C-axis product of resistivity and mean free path and density of states near the Fermi level of crystals that contain gold

Each row is one of 10 crystals that contain gold, with its calculated c-axis product of resistivity and mean free path and density of states near the Fermi level. The method was r2SCAN, and the program was VASP.

| crystal | c-axis product of resistivity and mean free path (×10⁻¹⁶ Ω m²) | DOS within 0.2 eV of the Fermi level (states/eV per atom) |
|---|---|---|
| In2AuSn (P-6m2) | 8.41 | 0.4 |
| CuAu (P4/mmm) | 9.02 | 0.3 |
| MgAu (P4/nmm) | 11.23 | 0.3 |
| Au5Pd (R32) | 11.38 | 0.3 |
| AgAu2Sn (P4/mmm) | 11.67 | 0.3 |
| GaAu (P4/nmm) | 11.87 | 0.3 |
| InAg2Au (P3m1) | 12.82 | 0.2 |
| La2CuAu (P4/mmm) | 14.18 | 0.8 |
| Au5Sn (R32) | 15.70 | 0.3 |
| TiAu (P4/nmm) | 27.21 | 0.5 |

The c-axis product of resistivity and mean free path ranges from 8.41 ×10⁻¹⁶ Ω m² for In2AuSn to 27.21 ×10⁻¹⁶ Ω m² for TiAu. In this table the density of states near the Fermi level neither rises nor falls with the c-axis product of resistivity and mean free path in any clear way.